For 13 crystals of two elements, the table gives the densities of states near the Fermi level as we calculate them with optB88-vdW, using SIESTA 5.4.2. We relax the crystal structures with r2SCAN before these calculations. The mean atomic mass does not come from the calculations: it follows from the formula.

\begin{tabular}{lrrr}
\hline
crystal & structure & mean atomic mass (u) & DOS within 0.2 eV of the Fermi level (states/eV per atom) \\
\hline
PtSi & Pnma & 111.6 & 0.24 \\
ZrN & rock salt & 52.6 & 0.33 \\
AlNi & P2\_13 & 42.8 & 0.35 \\
TiGe2 & Fddd & 64.4 & 0.37 \\
Ga3Ge2 & P4/mbm & 70.9 & 0.46 \\
IrO2 & rutile & 74.7 & 0.50 \\
Zr2N & rutile & 65.5 & 0.53 \\
RuC2 & Pmmn & 41.7 & 0.65 \\
MnB & I4\_1/amd & 32.9 & 0.71 \\
Hf3Ge2 & P4/mbm & 136.1 & 0.71 \\
Ir5Ru & C2/m & 177.0 & 0.88 \\
Ti5Ta & P-62m & 70.0 & 1.54 \\
Ti5Nb & P-62m & 55.4 & 1.56 \\
\hline
\end{tabular}

PtSi gives the lowest density of states near the Fermi level we find in this table, 0.24 states/eV per atom, while Ti5Nb gives the highest density of states near the Fermi level, 1.56 states/eV per atom. For these crystals, the mean atomic mass tells us little about the density of states near the Fermi level: the two show no clear relation.